The band gap and ionisation energy of films that contain silicon

We look at the band gap and ionisation energy of 11 films that contain silicon. The numbers are calculated, not measured. The method is PBE, and the program is VASP 6.6.1.

| crystal | crystal structure | film | band gap (eV) | ionisation energy (eV) |
|---|---|---|---|---|
| ZrSiO4(110) | I4_1/amd | 9.4 Å | 4.190 | 7.79 |
| Si2Pb(11-20) | P3m1 | 4.2 Å | 0.594 | 4.89 |
| Si3C(11-20) | P3m1 | 6.8 Å | 0.192 | 4.69 |
| Al4SiC2(11-20) | R-3m | 3.6 Å | 0.716 | 4.45 |
| SnSiO4(110) | C222_1 | 15.8 Å | 2.535 | 8.26 |
| Si5Ge(100) | I-4m2 | 3.9 Å, H-capped | 2.096 | 5.09 |
| SiGe2(001) | Cmcm | 9.9 Å, H-capped | 0.496 | 4.43 |
| SiCO4(010) | Cc | 11.7 Å | 3.063 | 8.38 |
| Si3Sn(11-20) | P3m1 | 6.1 Å, H-capped | 1.977 | 5.13 |
| Ga2SiGeO7(010) | Cm | 12.2 Å | 1.904 | 7.21 |
| ZnAg2SiSe4(100) | I-4 | 6.0 Å | 1.603 | 5.63 |

Of all crystals in the table, SiCO4(010) has the highest ionisation energy, at 8.38 eV. The lowest ionisation energy belongs to SiGe2(001), at 4.43 eV. The ionisation energy and the band gap tend to go together. A higher ionisation energy mostly comes with a larger band gap. An exception appears with Ga2SiGeO7(010) and Si5Ge(100). Of the two, Ga2SiGeO7(010) has the higher ionisation energy: 7.21 eV versus 5.09 eV. Its band gap, however, is smaller: 1.904 eV versus 2.096 eV. Split the table into two groups. The 4 crystals that contain oxygen average 7.91 eV in ionisation energy. The rest average 4.90 eV.